We calculate the minimum optical phonon frequency, volume per atom and band gap of 13 crystals that contain gallium. We use r2SCAN+D4 and run the calculations in the unnamed plane-wave code. The table below shows the results.

```
crystal            min. optical phonon at Γ (cm⁻¹)  volume per atom (Å³)  band gap (eV)
GaInSe2 (P6_3mc)                                16                  27.2           0.96
Ga3InTeSe3 (P3m1)                               16                  27.3           0.28
Ga2AsP (P3m1)                                   55                  21.2           1.22
Al4GaAsP4 (R3m)                                 61                  20.7           1.72
Ga3InAs4 (P-43m)                                66                  23.8           0.64
Ga2Te5 (I4/m)                                   67                  31.7           1.23
Ga2AsP (R3m)                                    73                  21.2           1.53
Ga2SiS (I-42d)                                  85                  21.3           1.70
Ga2BP3 (Imm2)                                  112                  16.9           1.03
Be2GaCuS4 (I-42m)                              128                  16.2           2.49
GaN (wurtzite)                                 143                  11.3           2.42
GaInN2 (P-4m2)                                 151                  13.2           0.68
Zn2GaPN4 (I-4)                                 176                  10.5           2.94
```

The mean minimum optical phonon frequency is 157 cm⁻¹ for the 3 crystals that contain nitrogen and 68 cm⁻¹ for all others. The table shows a trend. The minimum optical phonon frequency is usually lower in crystals whose volume per atom is larger. An exception is Ga2Te5 against Ga2AsP (P3m1). Its volume per atom is larger (31.7 Å³ against 21.2 Å³), yet its minimum optical phonon frequency is higher (67 cm⁻¹ against 55 cm⁻¹). Ga2SiS and Al4GaAsP4 give one more counterexample. Here Ga2SiS has the larger volume per atom: 21.3 Å³ versus 20.7 Å³. But the minimum optical phonon frequency of Ga2SiS is 85 cm⁻¹, and that value is higher than the 61 cm⁻¹ of Al4GaAsP4.